Screening crystals that contain tungsten by density of states near the Fermi level and Fermi velocity

Here we give the density of states near the Fermi level and Fermi velocity for 12 crystals that contain tungsten. These are calculated values, obtained with revPBE in SIESTA 5.4.2. The atomic positions and cell shapes had already been relaxed with PBEsol, not with the method used for these calculations. The mean atomic mass is not a calculated result. It follows directly from the chemical formula.

```
crystal  structure  DOS within 0.2 eV of the Fermi level (states/eV per atom)  mean atomic mass (u)  mean Fermi velocity (×10⁵ m/s)
TiRh2W      P4/mmm                                                        0.9                 109.4                            4.12
Ni2WSn     Heusler                                                        1.1                 105.0                            2.79
TaWCN       P4/mmm                                                        0.5                  97.7                            6.58
TaWC2         Pmm2                                                        0.6                  97.2                            3.67
TiNi2W      P4/mmm                                                        1.0                  87.3                            2.89
WMoN2        P-3m1                                                        0.4                  77.0                            7.41
NbWC2         Pmm2                                                        0.6                  75.2                            3.64
CrWN2        P-6m2                                                        0.8                  66.0                            2.66
MnWC2         Amm2                                                        0.4                  65.7                            3.89
MnWB2         Amm2                                                        0.4                  65.1                            4.21
VWC2          Pmm2                                                        0.7                  64.7                            2.95
TiWC2         Pmm2                                                        0.8                  63.9                            2.66
```

In this set, a higher Fermi velocity generally comes with a lower density of states near the Fermi level, although the relation is not strict. Compare TiRh2W and NbWC2. The Fermi velocity of TiRh2W (4.12 ×10⁵ m/s) is higher than that of NbWC2 (3.64 ×10⁵ m/s), but the density of states near the Fermi level of TiRh2W (0.9 states/eV per atom) is higher than that of NbWC2 (0.6 states/eV per atom). Averaged over the 3 crystals that contain nitrogen, the Fermi velocity is 5.55 ×10⁵ m/s. For the remaining crystals the mean is 3.42 ×10⁵ m/s.